Crystals that contain oxygen: birefringence and electronic permittivity

We ran LDA calculations in VASP for 7 crystals that contain oxygen. The table shows the resulting birefringence and electronic permittivity. The mean atomic mass does not come from the calculations. You can get it from the formula alone.

| crystal | structure | birefringence, extraordinary less ordinary index | mean atomic mass (u) | electronic relative permittivity |
|---|---|---|---|---|
| LuNbO4 | P-4m2 | -0.383 | 55 | 6.6 |
| Li2TaNbO6 | R3 | 0.021 | 38 | 5.5 |
| SnPbO3 | P4mm | -0.083 | 75 | 5.8 |
| MgZnSn2O6 | R3 | -0.078 | 42 | 4.2 |
| Ba2CaTeO6 | I4/m | 0.007 | 54 | 4.0 |
| Ba2ZrPbO6 | Fm-3m | 0.000 | 67 | 5.1 |
| TiO2 | P3_121 | 0.038 | 27 | 3.7 |

- LuNbO4 has the lowest birefringence of all entries. TiO2 has the highest birefringence.
- Crystals with a higher birefringence tend to have a lower electronic permittivity.
- Not all crystals follow it. Li2TaNbO6 has a higher birefringence than MgZnSn2O6, 0.021 versus -0.078. Its electronic permittivity, however, is higher: 5.5 versus 4.2.